**Computed density of states near the Fermi level, distance to the site's neighbours and change in volume per atom for a set of point defects in crystals that contain rubidium**

The density of states near the Fermi level, distance to the site's neighbours and change in volume per atom in this table belong to 7 point defects in crystals that contain rubidium and result from calculations with PBEsol in VASP 6.6.1.

```
crystal	crystal structure	defect	DOS within 0.4 eV of the Fermi level (states/eV per atom)	mean distance to neighbours (Å)	change in volume (%)
RbIn6Ag4	P-6m2	25% Hg	0.349	2.9878	3.599
RbSr3AsSe2	P4/mmm	Sn-doped, cell of 28 atoms	0.331	3.3125	1.748
RbCd4As3	R-3m	Cs-doped, cell of 32 atoms	0.083	3.7534	0.941
CsRbSb2O6	Fm-3m	Ba-doped, cell of 40 atoms	0.061	2.8286	0.767
Rb2Zn3GeAs4	C222	25% S	0.158	2.5025	0.298
RbAgF3	I4/mcm	16.7% O	0.369	1.9635	-0.425
Rb2Hg7	P-3m1	25% Ba	0.422	3.8279	-1.491
```

The density of states near the Fermi level goes up and down with no clear dependence on the distance to the site's neighbours.